Results on formation energy and shear modulus for crystals that contain indium

The table below lists the formation energy and shear modulus of 8 crystals that contain indium, as calculated with SevenNet-0 in SevenNet 0.13.0. Unlike the other columns, the mean atomic mass was not calculated but derived from the formula.

| crystal | structure | formation energy (eV/atom) | shear modulus (GPa) | mean atomic mass (u) |
|---|---|---|---|---|
| Sc6InN7 | C2/m | -1.656 | 99.7 | 34.5 |
| AlInO3 | R-3 | -2.267 | 75.7 | 38.0 |
| AlGa2In3N6 | Cm | -0.311 | 66.4 | 49.6 |
| AlGa2In2As5 | R3m | -0.313 | 21.3 | 77.1 |
| InCu2Sb | P-6m2 | -0.009 | 15.6 | 90.9 |
| In3SbAsP | Cm | -0.168 | 14.9 | 95.4 |
| Al2In4Sb5As | P3m1 | -0.144 | 12.9 | 99.7 |
| AlInBiSb | R3m | -0.031 | 11.6 | 118.1 |

The ranking by mean atomic mass is the exact reverse of the ranking by shear modulus. A distinction can be drawn between the 4 crystals that contain antimony, with a mean shear modulus of 13.8 GPa, and the rest, with 65.8 GPa.